## Elastic constant C44 and lattice parameter c for crystals of space group I-42d

The table lists the elastic constant C44 and lattice parameter c of 10 crystals of space group I-42d, calculated with PBEsol in SIESTA.

| crystal | C44 (GPa) | c (Å) |
|---|---|---|
| LiInTe2 | 15.30 | 12.681 |
| LiInSe2 | 17.81 | 11.794 |
| MgCdSe2 | 21.68 | 12.091 |
| Cd2SeS | 22.34 | 11.839 |
| Cd2TeS | 22.54 | 12.181 |
| GeS2 | 27.90 | 9.306 |
| MgSnAs2 | 29.59 | 11.994 |
| GaCuSe2 | 35.76 | 11.220 |
| Ga2SiSe | 41.45 | 11.554 |
| MgSiP2 | 49.61 | 10.115 |

The elastic constant C44 is highest for MgSiP2 and lowest for LiInTe2, with values of 49.61 GPa and 15.30 GPa. There is a general tendency for the lattice parameter c to be smaller in crystals where the elastic constant C44 is higher. The tendency does not hold for Cd2TeS and LiInSe2. With an elastic constant C44 of 22.54 GPa against 17.81 GPa, Cd2TeS still has a lattice parameter c of 12.181 Å, which is larger than the 11.794 Å of LiInSe2.